What follows is a table of 7 crystals that contain nitrogen, each given with its minimum optical phonon frequency, density and elastic constant C13. None of these figures was measured: they come from calculations with SevenNet-l3i5, carried out in SevenNet.

```
crystal           min. optical phonon at Γ (cm⁻¹)  density (g/cm³)  C13 (GPa)
V2N (I4_1/amd)                              180.6              6.1        187
Si3Ge3N8 (R3)                               162.8              4.6        102
HfTi2CN2 (I4mm)                             138.5              8.2        144
ZnSiN2 (R3m)                                167.4              4.7         98
Hf2Ti2CN3 (R-3m)                             98.1              9.7        168
TaMo2N3 (P-3m1)                            -123.7             10.7        289
NbMoN2 (P-6)                                 72.7              7.9        241
```

A higher density usually goes along with a higher elastic constant C13, although the pattern is not strict. One departure from the rule concerns HfTi2CN2 and V2N. Although HfTi2CN2 has the higher density (8.2 g/cm³, compared with 6.1 g/cm³), its elastic constant C13 of 144 GPa is lower than the 187 GPa of V2N. The spread in elastic constant C13 is bounded by ZnSiN2, at 98 GPa, and TaMo2N3, at 289 GPa.

The phonon frequencies in the table follow the usual convention, in which an imaginary frequency is written as a negative number. Any such value signals that the structure cannot remain stable in this form.